Calculations were carried out with SevenNet at the SevenNet-l3i5 level for 8 crystals of space group R-3m. The Debye temperature and elastic constant C11 obtained are listed below.

```
crystal	elastic Debye temperature (K)	C11 (GPa)
Ni3Au	305	266.84
LaTaSe2O2	267	139.44
Zr3Hf2O10	529	361.97
Ca4ZnO5	457	173.60
KBiF4	257	80.40
Co2Ni2Pd	424	321.85
CsBiF4	203	66.34
RbBiF4	230	73.30
```

The Debye temperature and the elastic constant C11 are found to rise together in most cases. A departure from this tendency is seen for Ca4ZnO5 and Ni3Au. Although the Debye temperature of Ca4ZnO5 (457 K) is higher than that of Ni3Au (305 K), its elastic constant C11 is lower, at 173.60 GPa against 266.84 GPa.

Descending one group in the series KBiF4 257 K, RbBiF4 230 K, CsBiF4 203 K, with all other elements unchanged, leads to a lower Debye temperature at each step. Of all entries, Zr3Hf2O10 has the highest Debye temperature and CsBiF4 the lowest, with 529 K and 203 K respectively. When the crystals are divided according to whether they contain fluorine, mean Debye temperatures of 230 K (for the 3 that do) and 396 K (for the others) are found.